Record of minimum direct gap, electron affinity and ionisation energy for films that contain sulfur

The table below lists the minimum direct gap, electron affinity and ionisation energy of 6 films that contain sulfur, all calculated with HSE06@PBE in GPAW 26.7.0. Before these runs, the structures had been relaxed using r2SCAN.

```
crystal         crystal structure    film  minimum direct gap (eV)  electron affinity (eV)  ionisation energy (eV)
MgPbS2(010)                  Pmmn   8.5 Å                    2.196                     3.0                    4.92
Cd2HgTe2S(010)               Imm2   4.5 Å                    1.874                     3.9                    5.76
Pb4TeSeS2(100)               C2/m  14.1 Å                    1.799                     4.0                    5.68
Ca3SeS2(11-20)              P-6m2   8.0 Å                    3.201                     2.1                    5.24
Li2S(110)            antifluorite  16.1 Å                    4.474                     1.6                    6.12
MgCdS2(11-20)                 R3m   6.1 Å                    3.364                     3.4                    6.76
```

The electron affinity ranged from 1.6 eV for Li2S(110) up to 4.0 eV for Pb4TeSeS2(100). A larger minimum direct gap tended to go with a smaller electron affinity in this table. Against this tendency, the electron affinity of MgCdS2(11-20) (3.4 eV) was larger than that of MgPbS2(010) (3.0 eV), even though MgCdS2(11-20) had the larger minimum direct gap (3.364 eV against 2.196 eV).